## Formation energy, band gap on the k-point mesh, volume per atom and maximum atomic spin moment across crystals of three elements

Calculations with PBE+U in VASP supplied the formation energy, band gap on the k-point mesh, volume per atom and maximum atomic spin moment for the 11 crystals of three elements listed here. Gaps under 0.1 eV are given as zero.

| crystal | formation energy (eV/atom) | gap on the k-point mesh (eV) | volume per atom (Å³) | max. spin moment of an atom (μB) |
|---|---|---|---|---|
| GdCo4B4 (P4_2/nmc) | −0.47 | 0.00 | 9.8 | 6.87 |
| SrCoF5 (C2/c) | −3.12 | 2.28 | 16.3 | 3.26 |
| Eu3In7Ni2 (Cmmm) | −0.34 | 0.00 | 25.9 | 6.75 |
| Y2Fe2O5 (Pbam) | −2.69 | 2.04 | 12.4 | 3.69 |
| CaMnO3 (Pnma) | −2.51 | 0.50 | 10.8 | 3.16 |
| CsV3F10 (Pmma) | −3.20 | 2.23 | 14.2 | 1.90 |
| EuCd3Co2 (Cmcm) | 0.08 | 0.00 | 21.1 | 6.79 |
| Mg3Fe9O16 (C222) | −2.00 | 1.77 | 11.2 | 4.30 |
| EuAl4Cu (Cmcm) | −0.27 | 0.00 | 18.8 | 6.69 |
| Fe2AgF7 (C2/c) | −2.39 | 1.78 | 14.1 | 4.40 |
| EuInF5 (P2_12_12_1) | −3.39 | 0.38 | 15.8 | 6.74 |

Crystals with a larger band gap on the k-point mesh tend, on the whole, to have a smaller maximum atomic spin moment. The tendency does not hold everywhere. For Y2Fe2O5, the band gap on the k-point mesh is 2.04 eV, above the 0.50 eV of CaMnO3, but the maximum atomic spin moment of Y2Fe2O5, 3.69 μB, is larger than that of CaMnO3, 3.16 μB. Separating out the 4 crystals that contain europium gives an average maximum atomic spin moment of 6.74 μB for this group and 3.94 μB for all others.